Calculated shear modulus and Poisson's ratio for crystals of space group Pmmm

In this exercise we look at 8 crystals of space group Pmmm. For each one, the shear modulus and Poisson's ratio were calculated with MACE-MPA-0, using MACE 0.3.16.

\begin{tabular}{lrr}
\hline
crystal & shear modulus (GPa) & Poisson's ratio \\
\hline
TiVO4 & 78.7 & 0.320 \\
FePt2Mo & 119.6 & 0.296 \\
HfTaSi2 & 54.1 & 0.333 \\
TaNbRu2 & 61.2 & 0.370 \\
Hf4TiSiGeSnO16 & 100.5 & 0.284 \\
Al6Cu5Rh & 36.7 & 0.373 \\
TiCoCuPt & 93.2 & 0.299 \\
NbCoRuMo & 63.0 & 0.372 \\
\hline
\end{tabular}

The highest shear modulus in the table belongs to FePt2Mo (119.6 GPa). The lowest belongs to Al6Cu5Rh (36.7 GPa). Here the two properties run against each other: where the Poisson's ratio is higher, the shear modulus is usually lower. Compare NbCoRuMo and HfTaSi2. NbCoRuMo has the higher Poisson's ratio, 0.372 against 0.333. But its shear modulus, 63.0 GPa, is higher than the 54.1 GPa of HfTaSi2.